9 point defects in crystals that contain silicon with their change in volume per atom and distance to the site's neighbours, calculated with RPBE in VASP 6.6.1.

```
crystal     crystal structure                      defect  change in volume (%)  mean distance to neighbours (Å)
Zr3HfSi4S4               I4mm                    12.5% As                 0.447                            2.717
Si3Ge                    P3m1  Mg-doped, cell of 36 atoms                 1.523                            2.608
CoNiSi2Ge2                R3m  Al-doped, cell of 24 atoms                 4.886                            2.585
SiGe7                   P-43m   P-doped, cell of 32 atoms                 0.860                            2.494
Si8Ge7C                  Amm2                    14.3% As                -0.228                            2.437
SiGe4                   I-4m2   P-doped, cell of 50 atoms                -0.151                            2.405
Si2GeC                 P6_3mc                    6.25% Ga                 0.732                            2.205
Si2SnC3                  P3m1   N-doped, cell of 24 atoms                -0.967                            2.066
HfSiO4                  F-43m  Ag-doped, cell of 24 atoms                -2.389                            1.980
```

On the whole, the larger the distance to the site's neighbours, the larger the change in volume per atom. Zr3HfSi4S4 with 12.5% As and Al-doped CoNiSi2Ge2 go against this. Zr3HfSi4S4 with 12.5% As has the larger distance to the site's neighbours (2.717 Å against 2.585 Å) but a smaller change in volume per atom (0.447 % against 4.886 %). Averaged over the 3 crystals that contain carbon, distance to the site's neighbours is 2.236 Å. The remaining crystals average 2.465 Å.